# Change in volume per atom and gap between filled and empty levels of selenium-doped crystals

In the table below, 7 selenium-doped crystals are listed together with their change in volume per atom and gap between filled and empty levels, which were calculated with r2SCAN using the unnamed plane-wave code.

| crystal | crystal structure | defect | change in volume (%) | gap between filled and empty levels (eV) |
|---|---|---|---|---|
| GaAs | Pa-3 | Se-doped, cell of 32 atoms | 1.0 | 0.000 |
| Mg2C | antifluorite | Se-doped, cell of 48 atoms | 2.5 | 0.854 |
| ZnCd5S6 | P3m1 | Se-doped, cell of 36 atoms | 0.7 | 1.608 |
| Ge | P4_32_12 | Se-doped, cell of 48 atoms | 0.9 | 0.000 |
| AgGaS2 | I-42d | Se-doped, cell of 32 atoms | 0.9 | 1.522 |
| MgS | rock salt | Se-doped, cell of 54 atoms | 0.6 | 3.393 |
| ZnS | R3m | Se-doped, cell of 40 atoms | 0.8 | 2.646 |

Crystals with a larger change in volume per atom mostly have a smaller gap between filled and empty levels. Se-doped Mg2C and Se-doped Ge run against this tendency. Although Se-doped Mg2C has the larger change in volume per atom (2.5 %, compared with 0.9 % for Se-doped Ge), its gap between filled and empty levels of 0.854 eV is larger than the 0.000 eV of Se-doped Ge. The largest change in volume per atom in the table is found for Se-doped Mg2C (2.5 %), the smallest for Se-doped MgS (0.6 %).